Results for point defects in crystals that contain germanium: change in volume per atom and distance to the site's neighbours

Below are 10 point defects in crystals that contain germanium with their change in volume per atom and distance to the site's neighbours. All values come from GFN1-xTB calculations run in tblite 0.8.0.

| crystal | crystal structure | defect | change in volume (%) | mean distance to neighbours (Å) |
|---|---|---|---|---|
| Si3Ge2 | C2/m | 16.7% B | -9.1 | 2.1582 |
| SiGe2 | F222 | 12.5% As, −1% biaxial strain in the (110) plane | -0.5 | 2.4549 |
| Si7Ge | P-4m2 | P-doped, −3% biaxial strain in the (001) plane, cell of 32 atoms | -0.4 | 2.3818 |
| Si3Ge4Sn | Amm2 | Ga-doped, −2% biaxial strain in the (001) plane, cell of 32 atoms | 0.1 | 2.5038 |
| Si5Ge2Sn | P3m1 | Sb-doped, cell of 32 atoms | 0.4 | 2.6467 |
| Si3Ge5 | P3m1 | Al-doped, cell of 32 atoms | 0.5 | 2.4951 |
| Ge | P6_3/mmc | 3.12% Ga | 0.6 | 2.5392 |
| SiGe | P-6m2 | 6.25% Al, +0.8% biaxial strain in the (0001) plane | 0.7 | 2.4851 |
| SiGe2Sn | R3m | 25% Bi | 1.5 | 2.6913 |
| SiGe4 | R-3m | Bi-doped, cell of 30 atoms | 1.9 | 2.6996 |

- Sorting by distance to the site's neighbours roughly sorts by change in volume per atom too: a larger distance to the site's neighbours mostly goes with a larger change in volume per atom.
- Sb-doped Si5Ge2Sn and SiGe with 6.25% Al break the pattern. Sb-doped Si5Ge2Sn has the larger distance to the site's neighbours, 2.6467 Å to 2.4851 Å, but its change in volume per atom is smaller, 0.4 % to 0.7 %.
- The 3 crystals that contain tin have a mean distance to the site's neighbours of 2.6139 Å, the others one of 2.4591 Å.
- Of all entries, Bi-doped SiGe4 reaches the largest distance to the site's neighbours with 2.6996 Å, while Si3Ge2 with 16.7% B stays at 2.1582 Å, the smallest value listed.